# Calculated minimum direct gap and effective electron mass for crystals of space group R-3m

The following table gives calculated minimum direct gap and effective electron mass for 9 crystals of space group R-3m. The calculations used LDA+U and were carried out with VASP. All calculations start from structures previously relaxed with r2SCAN.

<table>
<tr><th>crystal</th><th>minimum direct gap (eV)</th><th>electron mass (mₑ)</th></tr>
<tr><td>NaTaN2</td><td>0.848</td><td>0.34</td></tr>
<tr><td>TaAgN2</td><td>1.118</td><td>0.33</td></tr>
<tr><td>HfSiO4</td><td>1.568</td><td>0.83</td></tr>
<tr><td>LiTaN2</td><td>1.788</td><td>0.66</td></tr>
<tr><td>HfTiO4</td><td>2.413</td><td>1.13</td></tr>
<tr><td>CaZnO2</td><td>2.611</td><td>0.33</td></tr>
<tr><td>HfSnO4</td><td>2.704</td><td>0.36</td></tr>
<tr><td>MgZnO2</td><td>2.755</td><td>0.29</td></tr>
<tr><td>ZrHfO4</td><td>3.522</td><td>0.83</td></tr>
</table>

- Within the table, the effective electron mass is largest for HfTiO4, at 1.13 mₑ, and smallest for MgZnO2, at 0.29 mₑ.
- Within the present data, the minimum direct gap gives little indication of the effective electron mass.
- The mean effective electron mass is 0.79 mₑ for the 4 crystals that contain hafnium and 0.39 mₑ for the rest of the table.